I ran MACE-MPA-0+D3(BJ) calculations in MACE 0.3.16 on 11 oxygen vacancies, and the table below collects their outward shift of the neighbours and defect formation energy.

| crystal | crystal structure | defect | mean outward shift of neighbours (Å) | defect formation energy (eV) |
|---|---|---|---|---|
| Ba2ZrSnO6 | Fm-3m | O vacancy, cell of 39 atoms | −0.015 | 4.9 |
| Zr3GeO8 | I-42m | O vacancy (3-fold site), cell of 23 atoms | 0.104 | 5.0 |
| TiSi3O8 | Cmmm | O vacancy (site 1 of 3), cell of 23 atoms | 0.051 | 6.5 |
| SnSiO4 | Cmmm | O vacancy (3-fold site), +0.8% biaxial strain in the (001) plane, cell of 23 atoms | −0.094 | 4.6 |
| YScSi2O7 | C2 | O vacancy (site 2 of 4), cell of 32 atoms | −0.190 | 6.5 |
| Ba6SiGeO10 | I-42m | O vacancy (next to 1 Si), cell of 35 atoms | −0.130 | 6.1 |
| ZnO | zinc blende | O vacancy, cell of 31 atoms | −0.270 | 4.3 |
| ZrHf3O8 | Amm2 | O vacancy (site 1 of 6), cell of 23 atoms | 0.064 | 6.0 |
| Na2TaNbO6 | R3 | O vacancy (site 2 of 2), cell of 39 atoms | 0.064 | 5.3 |
| ZrTiPb2O6 | P4mm | O vacancy (next to 2 Ti), cell of 29 atoms | 0.133 | 4.8 |
| Ga2O3 | R-3c | O vacancy, cell of 39 atoms | 0.085 | 1.7 |

For outward shift of the neighbours, the range runs from −0.270 Å for the O vacancy in ZnO up to 0.133 Å for the O vacancy in ZrTiPb2O6. There is no evident trend connecting the outward shift of the neighbours with the defect formation energy in these data. For the 4 entries that contain zirconium, the mean outward shift of the neighbours comes to 0.072 Å. For the others it is −0.069 Å. The defects carry no charge, and atoms are exchanged with the pure elements in the energies given.